### Computed minimum direct gaps of crystals of space group I4/mmm

For 16 crystals of space group I4/mmm, the minimum direct gaps given below were calculated with PBEsol using FLEUR MaX-R8.1. The geometries used here come from an earlier relaxation with r2SCAN. The column for mean atomic mass reflects only the formula of each crystal, not any calculated property.

| crystal | minimum direct gap (eV) | mean atomic mass (u) |
|---|---|---|
| Ca2SiO4 | 5.04 | 25 |
| Li3ICl2 | 4.80 | 36 |
| Na3BrCl2 | 4.58 | 37 |
| Zr2Hf3O10 | 3.43 | 59 |
| Ba2GeO4 | 2.94 | 59 |
| Cs2HgO2 | 2.17 | 100 |
| K2HgO2 | 2.16 | 62 |
| Ba2PbO4 | 1.81 | 78 |
| Na2HgO2 | 1.80 | 56 |
| RbAgO | 1.45 | 70 |
| Ba2HfS4 | 0.90 | 83 |
| Ba2CdN2 | 0.45 | 83 |
| BaCu2S2 | 0.45 | 66 |
| BaCu2Se2 | 0.39 | 84 |
| Pb3Te2S | 0.30 | 151 |
| Ge5Te4Se | 0.18 | 95 |

A higher mean atomic mass tends to go with a smaller minimum direct gap, although not in every case. Take Cs2HgO2 and BaCu2S2. The mean atomic mass of Cs2HgO2 is higher, 100 u against 66 u, but its minimum direct gap, 2.17 eV, is larger than that of BaCu2S2, 0.45 eV.